# Net spin moment per atom, degree of spin polarisation near the Fermi level and density of states near the Fermi level across a set of crystals that contain nitrogen

The following table summarises calculated net spin moment per atom, degree of spin polarisation near the Fermi level and density of states near the Fermi level for 12 crystals that contain nitrogen, obtained with PW91 in FLEUR. The crystal structures used here had been relaxed beforehand with PBEsol. The mean atomic mass given in the table is not a calculated result but follows directly from the chemical formula.

| crystal | structure | net moment per atom (μB) | degree of spin polarisation (%) | mean atomic mass (u) | DOS within 0.2 eV of the Fermi level (states/eV per atom) |
|---|---|---|---|---|---|
| Mn2GaNiN | P4/mmm | 0.651 | 1 | 50.46 | 0.557 |
| ZrTi2VN4 | P2/m | 0.095 | 2 | 36.74 | 0.423 |
| TiCrN2 | P4/mmm | 0.598 | 14 | 31.97 | 0.338 |
| TiVCN | P3m1 | 0.143 | 17 | 31.21 | 0.795 |
| Mn3ZnN | Pm-3m | 0.756 | 18 | 48.84 | 0.763 |
| ZrCr2N3 | I4/mmm | 0.899 | 24 | 39.54 | 0.363 |
| Mn3GaN | Pm-3m | 0.561 | 29 | 49.71 | 0.655 |
| ZrRuN2 | P4/mmm | 0.112 | 29 | 55.08 | 0.715 |
| Fe4N | Pm-3m | 1.630 | 36 | 47.48 | 1.242 |
| HfVN2 | P4/mmm | 0.346 | 46 | 64.36 | 0.695 |
| CrN | rock salt | 1.042 | 63 | 33.00 | 1.223 |
| Co4N | Pm-3m | 1.227 | 78 | 49.95 | 1.312 |

Sorting the crystals by density of states near the Fermi level reveals a general tendency for the degree of spin polarisation near the Fermi level to be higher where the density of states near the Fermi level is higher. Comparing TiVCN with Mn3GaN shows a departure from the tendency: TiVCN has the higher density of states near the Fermi level (0.795 states/eV per atom versus 0.655 states/eV per atom) but the lower degree of spin polarisation near the Fermi level (17 % versus 29 %). Another such case concerns Mn2GaNiN and TiCrN2. Of the two, Mn2GaNiN has the higher density of states near the Fermi level, 0.557 states/eV per atom as opposed to 0.338 states/eV per atom. Even so, its degree of spin polarisation near the Fermi level is lower, with 1 % for Mn2GaNiN and 14 % for TiCrN2. Taking the 3 crystals that contain titanium as one group, their mean degree of spin polarisation near the Fermi level comes to 11 %, against 36 % for all other crystals in the table. The degree of spin polarisation near the Fermi level ranges from 1 % for Mn2GaNiN to 78 % for Co4N.